Please find below the volume per atom, elastic constant C11 and elastic constant C13 of 13 crystals of space group P3m1, which I calculated with MACE-MPA-0 in MACE.

```
crystal,volume per atom (Å³),C11 (GPa),C13 (GPa)
TaW2Mo3C6,10.489,627,270.11
NbCrWN3,9.887,570,188.80
CoRuMo2,14.117,296,159.63
Ta3NbN4,12.699,265,211.76
ZrWC2,14.032,249,140.83
CoCuAu,14.042,232,87.59
CeLuO3,14.135,199,79.94
NiPtRuSi6,15.062,184,138.35
AlGaIn2Sb4,32.843,73,24.62
InAuSe2,30.044,65,11.56
ZnCd2Te3,34.407,58,23.29
ZnHgPbS3,26.990,54,28.16
LiSbS2,26.597,40,20.81
```

There is a general tendency for the elastic constant C13 to be lower where the volume per atom is larger. For AlGaIn2Sb4 and LiSbS2 the tendency is reversed. The volume per atom is 32.843 Å³ for AlGaIn2Sb4 and 26.597 Å³ for LiSbS2, while the elastic constant C13 is 24.62 GPa and 20.81 GPa, so that the elastic constant C13 of AlGaIn2Sb4 is higher despite its larger volume per atom. The tendency does not hold for ZnCd2Te3 and InAuSe2 either. Of these two, ZnCd2Te3 has the larger volume per atom (34.407 Å³ versus 30.044 Å³), and yet its elastic constant C13 of 23.29 GPa is higher than that of InAuSe2, which is 11.56 GPa. The volume per atom is largest for ZnCd2Te3 and smallest for NbCrWN3, at 34.407 Å³ and 9.887 Å³.